Table of zinc vacancies with outward shift of the neighbours, maximum shift of a host atom and defect formation energy

We calculate outward shift of the neighbours, maximum shift of a host atom and defect formation energy for 10 zinc vacancies with SevenNet-0, running SevenNet, and list the results below.

```
crystal,crystal structure,defect,mean outward shift of neighbours (Å),max. shift of a host atom (Å),defect formation energy (eV)
Zn,hcp,"Zn vacancy, cell of 35 atoms",-0.07,0.1,0.3
LuZnCuAs2,P3m1,"Zn vacancy, cell of 29 atoms",-0.05,0.2,0.9
ZnTe,wurtzite,"Zn vacancy, +1% biaxial strain in the (0001) plane, cell of 35 atoms",-0.18,0.2,1.6
ZnS,R3m,"Zn vacancy (site 1 of 3), cell of 23 atoms",-0.06,0.1,1.8
Zn2SeS,Cm,"Zn vacancy (site 1 of 6), cell of 35 atoms",-0.11,0.2,2.3
ZnCdO2,Cm,"Zn vacancy, +3% biaxial strain in the (10-10) plane, cell of 35 atoms",0.48,0.6,4.6
ZnCO3,R-3c,"Zn vacancy, cell of 39 atoms",0.13,0.2,5.1
MgZnO2,Pmn2_1,"Zn vacancy, +2% biaxial strain in the (001) plane, cell of 31 atoms",0.31,0.4,5.5
MgZn2O3,I-4m2,"Zn vacancy, cell of 29 atoms",0.29,0.3,5.6
MgZn3F8,Immm,"Zn vacancy (site 1 of 2), cell of 35 atoms",0.16,0.2,7.3
```

- The outward shift of the neighbours is largest for the Zn vacancy in ZnCdO2 (0.48 Å) and smallest for the Zn vacancy in ZnTe (−0.18 Å).
- We see a general tendency for a larger outward shift of the neighbours to go with a larger maximum shift of a host atom.
- The Zn vacancy in ZnS and the Zn vacancy in ZnTe do not fit the tendency. With the larger outward shift of the neighbours (−0.06 Å against −0.18 Å), the Zn vacancy in ZnS still has the smaller maximum shift of a host atom (0.1 Å against 0.2 Å).

Defect energies refer to neutral defects, with atoms exchanged with the pure elements.